### Films with (100) faces that contain phosphorus: calculated band gap and ionisation energy

The table below lists the band gap and ionisation energy of 11 films with (100) faces that contain phosphorus, which I calculated with PBEsol in the unnamed code.

<table>
<tr><th>crystal</th><th>crystal structure</th><th>film</th><th>band gap (eV)</th><th>ionisation energy (eV)</th></tr>
<tr><td>Al2InAs2P(100)</td><td>I-4m2</td><td>8.1 Å</td><td>0.935</td><td>5.194</td></tr>
<tr><td>In5Sb2P3(100)</td><td>Imm2</td><td>8.6 Å</td><td>1.035</td><td>4.947</td></tr>
<tr><td>Sr2ZnAsP(100)</td><td>Cmc2_1</td><td>6.3 Å</td><td>0.272</td><td>3.605</td></tr>
<tr><td>Cd2SiSnP4(100)</td><td>I-4</td><td>5.8 Å</td><td>0.987</td><td>4.876</td></tr>
<tr><td>ThHfAg2P2O2(100)</td><td>–</td><td>8 Å, Hf at the surface</td><td>0.237</td><td>4.011</td></tr>
<tr><td>In5Bi2P3(100)</td><td>I-4m2</td><td>8.8 Å</td><td>0.152</td><td>4.319</td></tr>
<tr><td>Al3In2P5(100)</td><td>Imm2</td><td>4.0 Å</td><td>1.975</td><td>5.840</td></tr>
<tr><td>BaZn2P2(100)</td><td>I4/mmm</td><td>7.9 Å</td><td>0.184</td><td>3.781</td></tr>
<tr><td>AlIn2SbP2(100)</td><td>Imm2</td><td>8.4 Å</td><td>0.935</td><td>4.967</td></tr>
<tr><td>In3AsP2(100)</td><td>Imm2</td><td>6.3 Å</td><td>0.482</td><td>5.109</td></tr>
<tr><td>AlIn4As3P2(100)</td><td>I-4m2</td><td>4.2 Å</td><td>1.592</td><td>5.252</td></tr>
</table>

Al3In2P5(100) has the highest ionisation energy in the table, at 5.840 eV, and Sr2ZnAsP(100) the lowest ionisation energy, at 3.605 eV. Band gap and ionisation energy broadly move together. Most crystals with a larger band gap also have a higher ionisation energy. One exception is Sr2ZnAsP(100): its band gap is larger than that of In5Bi2P3(100) (0.272 eV against 0.152 eV), yet its ionisation energy is lower (3.605 eV against 4.319 eV). The 7 crystals that contain indium have a mean ionisation energy of 5.090 eV. For the others the mean is 4.068 eV.